### Computed formation energy and mean nearest-neighbour distance for crystals that contain zinc

Using SevenNet-0 in SevenNet, formation energy and mean nearest-neighbour distance were calculated for 9 crystals that contain zinc, and the table gives the results. The mean atomic mass needs no calculation of the crystal, since the formula fixes it.

```
crystal      structure  mean atomic mass (u)  formation energy (eV/atom)  mean nearest-neighbour distance (Å)
ZnMoN2           P-3m1                  47.3                       −0.05                               2.1062
Zn3P2         P4_2/nmc                  51.6                       −0.21                               2.3695
HgZnTe2           P3m1                 130.3                       −0.33                               2.7319
Zn8Te3Se3S2       Pmm2                  75.4                       −0.44                               2.5113
Na2Zn3Te4        P-43m                  83.6                       −0.54                               2.7963
Zn4SnO5            R3m                  46.0                       −1.34                               2.0293
Mg2ZnCdS2O2         Pm                  40.3                       −1.41                               2.1278
MgZn4CdO6           Cm                  41.2                       −1.58                               2.0142
Zn2PHO5            P-1                  27.0                       −1.78                               1.5270
```

In most cases, the mean atomic mass is higher where the formation energy is higher. Against the trend, the mean atomic mass of ZnMoN2 (47.3 u) is lower than that of Na2Zn3Te4 (83.6 u), even though the formation energy of ZnMoN2 is higher, −0.05 eV/atom against −0.54 eV/atom. The 4 crystals that contain oxygen have a mean formation energy of −1.53 eV/atom, the others one of −0.31 eV/atom.